Minimum direct gap and electron affinity in films that contain copper

The table lists the minimum direct gap and electron affinity of 12 films that contain copper. All values were calculated with PBEsol in GPAW 26.7.0.

| crystal | crystal structure | film | minimum direct gap (eV) | electron affinity (eV) |
|---|---|---|---|---|
| CuScO2(11-20) | P6_3/mmc | 4.8 Å | 2.037 | 2.17 |
| CuI(110) | zinc blende | 8.4 Å | 1.681 | 2.99 |
| CuCl(110) | zinc blende | 11.2 Å | 1.496 | 3.94 |
| CuH(10-10) | wurtzite | 12.2 Å | 0.984 | 3.97 |
| Cu2GeSe2S(100) | Cmc2_1 | 5.8 Å | 0.955 | 4.45 |
| Cu4SeO(110) | P-43m | 6.6 Å | 0.938 | 4.61 |
| Cu4Au2S3(001) | – | 8 Å, Au at the surface | 0.866 | 3.89 |
| GaCuS2(11-20) | P3m1 | 5.6 Å | 0.832 | 4.50 |
| Cu2AsBr(11-20) | P3m1 | 5.3 Å | 0.520 | 4.50 |
| KCuS2(100) | Cmcm | 8.1 Å | 0.405 | 4.41 |
| InCuO2(11-20) | R-3m | 6.6 Å | 0.374 | 4.40 |
| GaCuTeS(11-20) | R3m | 6.0 Å | 0.335 | 4.68 |

The electron affinity is largest for GaCuTeS(11-20), 4.68 eV, and smallest for CuScO2(11-20), 2.17 eV. There is a negative tendency. Where the minimum direct gap is larger, the electron affinity is mostly smaller. Compare Cu4SeO(110) and InCuO2(11-20). The minimum direct gap of Cu4SeO(110) is larger: 0.938 eV against 0.374 eV. But its electron affinity is larger: 4.61 eV against 4.40 eV.